## Maximum zone-centre phonon frequency without LO shift and density of crystals that contain oxygen

For 9 crystals that contain oxygen, the maximum zone-centre phonon frequency without LO shift and density given here were calculated with LDA, using CP2K.

```
crystal    structure  max. phonon at Γ, no LO shift (cm⁻¹)  density (g/cm³)
Al2O3            R3m                                850.46            3.842
VCdO3           Cmmm                                876.36            4.482
Al2CoO4       spinel                                779.80            4.586
Y2ScAlO6       P-6m2                                853.88            4.725
ZrGeO4        I4_1/a                                776.99            6.251
Sc2SnPbO6        R-3                                679.94            6.265
CuSnO2        P4/nmm                                581.32            6.436
In2O3           R-3c                                605.40            7.339
CuBiO2          Pma2                                534.03            7.888
```

Among these crystals, CuBiO2 has the highest density, at 7.888 g/cm³, and Al2O3 the lowest, at 3.842 g/cm³. Crystals with a higher density mostly have a lower maximum zone-centre phonon frequency without LO shift. Not every pair follows the pattern. For VCdO3 and Al2O3, the densities are 4.482 g/cm³ and 3.842 g/cm³, so VCdO3 has the higher density, yet the maximum zone-centre phonon frequencies without LO shift are 876.36 cm⁻¹ and 850.46 cm⁻¹, and the maximum zone-centre phonon frequency without LO shift of VCdO3 is the higher one. The 3 crystals that contain aluminium have a mean density of 4.384 g/cm³, and the others one of 6.444 g/cm³.